### On the density of states near the Fermi level, elastic constant C33, Poisson's ratio and maximum zone-centre phonon frequency without LO shift of crystals of space group P4/mmm

For 7 crystals of space group P4/mmm, the density of states near the Fermi level, elastic constant C33, Poisson's ratio and maximum zone-centre phonon frequency without LO shift were computed with Quantum ESPRESSO 7.5 using PBE. The values are collected in the table below.

| crystal | DOS within 0.2 eV of the Fermi level (states/eV per atom) | C33 (GPa) | Poisson's ratio | max. phonon at Γ, no LO shift (cm⁻¹) |
|---|---|---|---|---|
| TiTaCN | 0.4 | 658.19 | 0.233 | 609.63 |
| LiAgO | 0.1 | 320.95 | 0.313 | 537.22 |
| Al2NiRu | 0.4 | 310.84 | 0.261 | 373.00 |
| TiAl5CoW | 0.7 | 234.34 | 0.284 | 375.12 |
| TiTaAl5Co | 0.6 | 226.27 | 0.246 | 365.66 |
| AgMo3 | 1.0 | 208.91 | 0.350 | 248.76 |
| Li2PbAsN | 0.6 | 119.81 | 0.290 | 493.90 |

Where the maximum zone-centre phonon frequency without LO shift is higher, the density of states near the Fermi level is usually lower. A comparison of Li2PbAsN with Al2NiRu runs the other way. With 493.90 cm⁻¹ against 373.00 cm⁻¹, the maximum zone-centre phonon frequency without LO shift of Li2PbAsN is higher, while its density of states near the Fermi level, 0.6 states/eV per atom against 0.4 states/eV per atom, is higher.